### Table of density of states near the Fermi level and change in volume per atom: point defects in crystals that contain tin

Calculated with r2SCAN+rVV10 in VASP, the density of states near the Fermi level and change in volume per atom of 8 point defects in crystals that contain tin are collected in the table below.

\begin{tabular}{lrrrr}
\hline
crystal & crystal structure & defect & DOS within 0.4 eV of the Fermi level (states/eV per atom) & change in volume (\%) \\
\hline
NbW2SnS8 & P-6m2 & Te-doped, cell of 36 atoms & 0.213 & 2.16 \\
CuSn3O4 & P4mm & 8.33\% Al & 0.113 & 0.54 \\
AuSn4 & Ccce & 16.7\% Ag & 0.368 & 0.37 \\
CuAuSn2 & R3 & Ag-doped, cell of 24 atoms & 0.319 & -0.01 \\
Si4SnC & P3m1 & N-doped, −1.6\% biaxial strain in the (0001) plane, cell of 24 atoms & 0.232 & -0.58 \\
GdPt2Sn & P6\_3/mmc & 12.5\% Al & 0.426 & -0.88 \\
SnO & P4/nmm & P-doped, cell of 32 atoms & 0.081 & -1.55 \\
SiSn & R-3m & 25\% Al & 0.201 & -5.57 \\
\hline
\end{tabular}

GdPt2Sn with 12.5% Al has the highest density of states near the Fermi level, 0.426 states/eV per atom, while P-doped SnO has the lowest, 0.081 states/eV per atom. Across the table, the density of states near the Fermi level says little about the change in volume per atom.